The table lists lattice parameter a, band gap and density for 9 crystals of space group I4mm that contain chlorine. All values were calculated with PBE in Quantum ESPRESSO.

| crystal | a (Å) | band gap (eV) | density (g/cm³) |
|---|---|---|---|
| Y4Br3ClO4 | 5.426 | 4.70 | 4.295 |
| Ba3SrCl4F4 | 6.200 | 5.50 | 4.260 |
| Cs2InBiBr5Cl | 8.471 | 0.94 | 4.051 |
| Y4BrCl3O4 | 5.391 | 4.89 | 4.043 |
| BaSr3Cl4F4 | 6.003 | 5.76 | 3.993 |
| Cs2InBiBrCl5 | 8.126 | 1.41 | 3.596 |
| Cs2InSbBrCl5 | 8.027 | 0.91 | 3.355 |
| Cs2ScInBrCl5 | 7.881 | 2.75 | 3.186 |
| Cs2YInBrCl5 | 8.092 | 3.46 | 3.115 |

Where the band gap is larger, the lattice parameter a is usually smaller. The tendency does not hold for Ba3SrCl4F4 and Y4Br3ClO4. Ba3SrCl4F4 has a larger band gap (5.50 eV vs. 4.70 eV). Its lattice parameter a is nonetheless larger (6.200 Å vs. 5.426 Å). Some of these crystals exist only on paper. Calculations like these cannot show which of them can be made.